What follows is a table of mean nearest-neighbour distance and electronic permittivity for 8 crystals that contain nitrogen, computed with the unnamed code at the r2SCAN+D4 level.

| crystal | mean nearest-neighbour distance (Å) | electronic relative permittivity |
|---|---|---|
| Ca3N2 (R-3c) | 2.40 | 5.982 |
| Ca2MgN2 (Cc) | 2.18 | 5.968 |
| Ga4CN2O (I-42m) | 1.95 | 5.742 |
| CaMg5N4 (C2) | 2.10 | 5.637 |
| InAlN2 (P-4m2) | 1.97 | 5.628 |
| Si3N4 (Fd-3m) | 1.80 | 4.886 |
| Si3N4 (P31c) | 1.72 | 4.009 |
| HgH4C3NF2 (P-1) | 1.43 | 3.100 |

A larger mean nearest-neighbour distance mostly goes together with a higher electronic permittivity in this set, with some exceptions. An example that runs the other way is CaMg5N4, whose mean nearest-neighbour distance of 2.10 Å is larger than the 1.95 Å of Ga4CN2O, while its electronic permittivity, 5.637, is lower than the 5.742 found for Ga4CN2O. Of all entries, Ca3N2 has the largest mean nearest-neighbour distance, at 2.40 Å, while HgH4C3NF2 has the smallest mean nearest-neighbour distance, at 1.43 Å.